Volume per atom and density of crystals that contain selenium

Here we look at 7 crystals that contain selenium. For each one, the volume per atom and density were computed with SevenNet-0, using SevenNet 0.13.0, and the results are collected in the table.

| crystal | volume per atom (Å³) | density (g/cm³) |
|---|---|---|
| Pd4Se (P-42_1c) | 16.311 | 10.28 |
| FeSbSe3 (R3c) | 21.267 | 6.47 |
| GaCuSe2 (P4/mmm) | 18.782 | 6.44 |
| Li2TaSe2 (P-4m2) | 20.610 | 5.68 |
| Zn3CdTe2Se2 (Pm) | 27.935 | 5.36 |
| ZnCdSeS (Pm) | 24.806 | 4.83 |
| NaSbSe2 (R-3m) | 26.614 | 4.72 |

For density, the table runs from 4.72 g/cm³ for NaSbSe2 up to 10.28 g/cm³ for Pd4Se. In this table, density and volume per atom tend to pull against each other, with a higher density in most cases pairing with a smaller volume per atom.

The trend breaks for FeSbSe3 and GaCuSe2: FeSbSe3 has a higher density (6.47 g/cm³, against 6.44 g/cm³ for GaCuSe2), but the volume per atom of FeSbSe3 is larger, at 21.267 Å³ against 18.782 Å³. Density is simply mass per volume, here the mean atomic mass divided by the volume per atom. With u and Å³ as units, multiplying by 1.6605 gives the density in g/cm³.